# Calculated lattice parameter c, refractive index and Poisson's ratio in crystals of space group Cmmm

Each row holds one of 6 crystals of space group Cmmm. The columns give lattice parameter c, refractive index and Poisson's ratio. The values come from calculations with LDA in VASP 6.6.1.

| crystal | c (Å) | long-wavelength refractive index | Poisson's ratio |
|---|---|---|---|
| HfSiO4 | 2.9270 | 2.1 | 0.28 |
| SnSiO4 | 2.9407 | 2.0 | 0.28 |
| NbAlO4 | 2.9608 | 2.3 | 0.28 |
| ZrGeO4 | 3.0410 | 2.2 | 0.30 |
| SiGeO4 | 2.7727 | 2.0 | 0.25 |
| HfGeO4 | 3.0227 | 2.2 | 0.29 |

In the table, 3 crystals contain silicon. Their mean refractive index is 2.0, against 2.2 for the rest. A larger lattice parameter c mostly goes with a higher refractive index. This is a tendency, not a strict rule. The tendency fails for ZrGeO4 and NbAlO4. The lattice parameter c is 3.0410 Å for ZrGeO4 and 2.9608 Å for NbAlO4. The refractive index is 2.2 for ZrGeO4 and 2.3 for NbAlO4, so that of ZrGeO4 is lower.